## Crystals of space group I-4m2 that contain nitrogen: Young's modulus, elastic constant C13 and Debye temperature

Each of the 8 crystals of space group I-4m2 that contain nitrogen in the table was calculated with SevenNet-l3i5 in SevenNet, and the table gives the resulting Young's modulus, elastic constant C13 and Debye temperature.

```
crystal    Young's modulus (GPa)  C13 (GPa)  elastic Debye temperature (K)
Zr2HfTiN4                  330.3        135                         575.49
ZrHf2NbN4                  275.4        159                         459.34
Hf2TiNbN4                  275.8        151                         473.44
Zr2HfNbN4                  286.4        149                         509.34
Hf2NbAlN4                  233.7        158                         440.93
ZrHf2TiN4                  324.6        141                         521.82
YSc2InN4                   254.4        113                         597.90
Ta2Mo2CN                   218.4        149                         365.71
```

In most pairs of crystals, the one with the higher Debye temperature has the lower elastic constant C13. A departure from this pattern is seen for ZrHf2NbN4 and Ta2Mo2CN. Their Debye temperatures are 459.34 K and 365.71 K, so ZrHf2NbN4 has the higher Debye temperature, but the elastic constants C13 are 159 GPa and 149 GPa, so the elastic constant C13 of ZrHf2NbN4 is higher. Among the 4 crystals that contain niobium, the elastic constant C13 averages 154 GPa. For the remaining crystals, the average is 134 GPa.